### Crystals that contain aluminium: band gaps

For 15 crystals that contain aluminium, the table gives the band gaps as calculated with r2SCAN+rVV10 in VASP. All crystal structures had been relaxed with another method, PBE+D3(BJ), before these runs. Mean atomic mass is fixed by the formula and is not a result of the calculations.

```
crystal             mean atomic mass (u)  band gap (eV)
AlBSb2 (P-3m1)                     70.33          0.000
Al2SeS (R3m)                       41.25          1.537
AlB5P6 (P-62m)                     22.24          0.545
Al2SeS (Cm)                        41.25          1.531
Al4TeSe2S (P3)                     53.19          1.385
AlB5Sb3N3 (C2)                     40.69          0.612
Al8Te2Se3S3 (P3m1)                 50.26          0.691
Al2AsPO8 (P222)                    23.99          4.034
AlAuTeS (R3m)                      95.90          0.000
AlGa2B3Sb6 (P3m1)                  77.45          0.000
AlCuAsCl (R3m)                     50.23          0.000
AlGaB2N4 (P3m1)                    21.79          0.000
LiAlBrN (R3m)                      31.96          0.305
AlCuO2 (P4/mmm)                    30.63          0.000
AlB3AsN3 (Pmm2)                    22.04          0.000
```

No clear trend connects mean atomic mass with band gap in this table.